Calculated maximum atomic spin moment and band gap of crystals of two elements

The table below lists the maximum atomic spin moment and band gap of 6 crystals of two elements, as calculated with PBE in GPAW. The structures on which these results rest had been relaxed with rVV10 beforehand.

```
crystal  structure  max. spin moment of an atom (μB)  band gap (eV)
VSe2         P-3m1                               0.8           0.00
CrSe2        P-3m1                               2.4           0.00
MnCl3       P3_212                               3.6           0.24
MnI2          C2/m                               4.2           1.38
MnBr2         R-3m                               4.3           1.76
MnCl2         R-3m                               4.3           1.95
```

On the whole, crystals with a larger band gap also have a larger maximum atomic spin moment.